For 12 crystals that contain hafnium, the volume per atom and density were calculated with PBE+rVV10L, using VASP. The results are collected in the table that follows. Unlike the other columns, the mean atomic mass was not calculated but derived from each formula.

| crystal | structure | volume per atom (Å³) | mean atomic mass (u) | density (g/cm³) |
|---|---|---|---|---|
| ZrHfSe4 | P4/mmm | 23.439 | 98 | 6.914 |
| ZrHf | Cmmm | 22.337 | 135 | 10.026 |
| HfTa | Cmmm | 19.800 | 180 | 15.072 |
| Ba3Hf2PbO9 | P4/mmm | 15.212 | 75 | 8.152 |
| Ba3ZrHf2O9 | P4/mmm | 14.812 | 67 | 7.505 |
| HfC | P6_3mc | 14.636 | 95 | 10.807 |
| Zr3HfC4 | Pm-3m | 12.854 | 63 | 8.077 |
| HfNbCN | P4/mmm | 11.532 | 74 | 10.706 |
| Hf2MoCN2 | P3m1 | 11.373 | 82 | 11.996 |
| ZrHfTi2O8 | P1 | 11.008 | 41 | 6.203 |
| HfTiO4 | Pc | 10.918 | 48 | 7.360 |
| HfMo2N3 | P-3m1 | 10.597 | 69 | 10.771 |

Broadly speaking, mean atomic mass and volume per atom increase together in this table. The tendency does not hold everywhere. For Hf2MoCN2, the mean atomic mass is 82 u, above the 67 u of Ba3ZrHf2O9, but the volume per atom of Hf2MoCN2, 11.373 Å³, is smaller than that of Ba3ZrHf2O9, 14.812 Å³. Also at odds with the trend are HfTa and ZrHfSe4. The mean atomic mass of HfTa, 180 u, is higher than that of ZrHfSe4, 98 u, whereas the volume per atom of HfTa, 19.800 Å³, is smaller than the 23.439 Å³ found for ZrHfSe4. Among these crystals, ZrHfSe4 has the largest volume per atom, at 23.439 Å³, and HfMo2N3 the smallest, at 10.597 Å³.

It should be kept in mind that such calculations say nothing about whether every one of these crystals can be synthesised. Some are known only as theoretical structures.